Formation energy and maximum atomic spin moment: calculated values for crystals that contain vanadium

For 7 crystals that contain vanadium, the formation energy and maximum atomic spin moment were calculated with PBE in ABINIT. The results are listed in the table below.

```
crystal,formation energy (eV/atom),max. spin moment of an atom (μB)
Ti2VWO8 (C2/m),-2.57,1.7
HfV3O8 (C2/m),-2.57,1.0
V2S5 (Cmmm),-0.41,0.6
HfVC (P3m1),-0.47,0.3
V4AlSe8 (F-43m),-0.78,1.2
V3CdN (Pm-3m),-0.38,0.4
VMnO4 (Cmmm),-2.04,2.9
```

Sorted by maximum atomic spin moment, the crystals fall roughly into the reverse order by formation energy. A larger maximum atomic spin moment usually comes with a lower formation energy. Compare VMnO4 (maximum atomic spin moment 2.9 μB, formation energy −2.04 eV/atom) with HfV3O8 (maximum atomic spin moment 1.0 μB, formation energy −2.57 eV/atom). The maximum atomic spin moment is larger for VMnO4, but the formation energy is higher, contrary to the tendency.